Entries: 8 crystals that contain oxygen. Columns: band gaps, as calculated with HSE06@PBE in GPAW. Before these runs, all structures were relaxed using PBE. The mean atomic mass follows directly from the formula and is not a calculated value.

```
crystal           mean atomic mass (u)  band gap (eV)
Ba2TaBiO6 (Pmm2)                 76.06            3.0
KPb2IO6 (Fm-3m)                  67.64            3.7
SnO2 (C2)                        50.24            3.8
Y6TeO12 (R-3)                    44.90            4.3
Mg2ZnCdO4 (P4mm)                 36.30            1.8
Ca3SiO5 (R3m)                    25.37            4.8
NaGaSi2O6 (C2/c)                 24.49            5.9
CaMgO2 (P4/mmm)                  24.10            4.8
```

- As a rule, though not without exceptions, a crystal with a higher mean atomic mass has a smaller band gap.
- Not every pair follows this. For KPb2IO6 the mean atomic mass is 67.64 u, for Mg2ZnCdO4 it is 36.30 u, yet the band gap of KPb2IO6, at 3.7 eV, is larger than the 1.8 eV of Mg2ZnCdO4.
- NaGaSi2O6 has the largest band gap (5.9 eV), Mg2ZnCdO4 the smallest (1.8 eV).

These calculations do not show whether all of these crystals can be made, and some exist only on paper.